## Computed distance to the site's neighbours and substitution energy of fluorine-doped crystals

For 14 fluorine-doped crystals, the distance to the site's neighbours and substitution energy listed in the table are results of calculations carried out with SevenNet 0.13.0 at the SevenNet-l3i5 level.

```
crystal,crystal structure,defect,mean distance to neighbours (Å),substitution energy (eV)
YScO3,R32,"F-doped, cell of 30 atoms",2.4139,0.565
CuSn3O4,–,"F-doped, sheet, cell of 32 atoms",2.4417,-0.838
Cu2O,Pn-3m,"F-doped, cell of 24 atoms",1.9987,0.633
Nb2N,P-31m,"F-doped, cell of 27 atoms",2.2776,0.734
GeO2,P3_121,"F-doped, cell of 27 atoms",1.9558,0.591
Li4RhH4,I4/m,"F-doped, cell of 36 atoms",1.8762,-3.451
YAuO2,P6_3/mmc,"F-doped, −1.5% biaxial strain in the (0001) plane, cell of 32 atoms",2.3356,-0.192
ZrN,rock salt,"F-doped, cell of 32 atoms",2.4001,-0.391
Mg4ZnO5,R-3m,"F-doped, cell of 40 atoms",2.2712,0.783
CdSnO3,R-3,"F-doped, cell of 40 atoms",2.3108,-0.779
RhO2,P4_2/mnm,"F-doped, cell of 24 atoms",2.1099,-1.393
Mg3ZnO4,P2_1/m,"F-doped, cell of 32 atoms",2.2681,0.852
SrTiO3,P4/mbm,"F-doped, cell of 30 atoms",2.1338,-0.641
Ba2IrO4,I4/mmm,"F-doped, cell of 35 atoms",2.3308,-1.550
```

At one end of the range of distances to the site's neighbours stands F-doped CuSn3O4 with 2.4417 Å, at the other F-doped Li4RhH4 with 1.8762 Å. Across the table, the distance to the site's neighbours and the substitution energy appear largely unrelated.

The energies of the defects, all of which are neutral, are given for the exchange of atoms with the pure elements.